Calculated volume per atom and density in crystals of three elements

Calculated volume per atom and density are given here for 9 crystals of three elements. The method is r2SCAN, and the program is VASP. Mean atomic masses come from the chemical formula alone.

| crystal | volume per atom (Å³) | density (g/cm³) | mean atomic mass (u) |
|---|---|---|---|
| KSr2H6 (Fm-3m) | 14.87 | 2.735 | 24.5 |
| KBrF3 (R3m) | 18.22 | 3.208 | 35.2 |
| CuSF4 (I4/mcm) | 11.81 | 4.021 | 28.6 |
| Mg3CdF8 (Cmmm) | 10.68 | 4.370 | 28.1 |
| Ga4P3N (P3m1) | 17.96 | 4.459 | 48.2 |
| SrHI (P4/nmm) | 26.67 | 4.473 | 71.8 |
| Ga3P2N (P3m1) | 17.20 | 4.589 | 47.5 |
| Ga4SbP3 (Pm) | 22.21 | 4.613 | 61.7 |
| In2BAs3 (P3m1) | 23.59 | 5.458 | 77.5 |

The volume per atom is largest for SrHI (26.67 Å³). It is smallest for Mg3CdF8 (10.68 Å³). Crystals with a larger volume per atom mostly have a higher mean atomic mass as well. The rule has exceptions. One exception is KSr2H6. Its volume per atom of 14.87 Å³ exceeds the 11.81 Å³ of CuSF4. Its mean atomic mass, 24.5 u, is nevertheless lower than the 28.6 u of CuSF4. The 3 crystals that contain fluorine have a mean volume per atom of 13.57 Å³. For the others the mean is 20.42 Å³.